Let's look at 7 crystals that contain selenium. We use UPET with PET-OMAD-S to calculate their formation energy and density, and the table sums them up. We don't compute the mean atomic mass. It follows directly from the chemical formula.

| crystal | formation energy (eV/atom) | mean atomic mass (u) | density (g/cm³) |
|---|---|---|---|
| Sn2PbSe3 (P-3m1) | -0.47 | 113.6 | 7.0 |
| Zn2InCuSe4 (I-42m) | -0.53 | 78.1 | 5.6 |
| Al6Se7 (P2_1/m) | -0.65 | 55.0 | 4.4 |
| LiNbSe3 (R-3c) | -0.70 | 67.4 | 5.1 |
| Sc2GeTe3Se (Imm2) | -0.90 | 89.2 | 5.5 |
| Na7LiSe4 (P-43m) | -1.05 | 40.3 | 2.7 |
| Mg4Te2SeS (Aem2) | -1.06 | 57.9 | 3.4 |

If we scan the density column, Sn2PbSe3 comes out on top and Na7LiSe4 ends up at the bottom. Density and mean atomic mass tend to move together here: a higher density usually comes with a higher mean atomic mass. Not every pair follows it. Zn2InCuSe4 has a density of 5.6 g/cm³ and Sc2GeTe3Se one of 5.5 g/cm³, but the mean atomic mass of Zn2InCuSe4 is 78.1 u, which is lower than the 89.2 u of Sc2GeTe3Se.